Effective hole mass, Poisson's ratio, minimum optical phonon frequency and Debye temperature of crystals of two elements

This table reports the effective hole mass, Poisson's ratio, minimum optical phonon frequency and Debye temperature of 7 crystals of two elements, calculated with PBEsol using VASP 6.6.1.

```
crystal  structure  hole mass (mₑ)  Poisson's ratio  min. optical phonon at Γ (cm⁻¹)  elastic Debye temperature (K)
SnO2        rutile            1.37            0.300                              103                         517.62
Rh2O3         R-3c            2.10            0.319                              201                         552.68
SnS2         Fd-3m            0.81            0.230                               56                         288.19
BiO2          C2/c            1.82            0.282                               52                         298.28
ZnTe        P6_222            0.10            0.277                               46                         241.71
PbCl2     fluorite            1.32            0.366                               79                         168.39
CaH2          Pnma            1.70            0.217                              127                         605.83
```

At the upper end of the range of effective hole mass lies Rh2O3 with 2.10 mₑ, and at the lower end ZnTe with 0.10 mₑ. Crystals with a larger effective hole mass tend to have a higher Debye temperature as well.

An exception is Rh2O3: its effective hole mass (2.10 mₑ) is larger than that of CaH2 (1.70 mₑ), yet its Debye temperature, 552.68 K, is lower than that of CaH2 (605.83 K). The 3 crystals that contain oxygen have a mean effective hole mass of 1.76 mₑ, compared with 0.98 mₑ for the rest.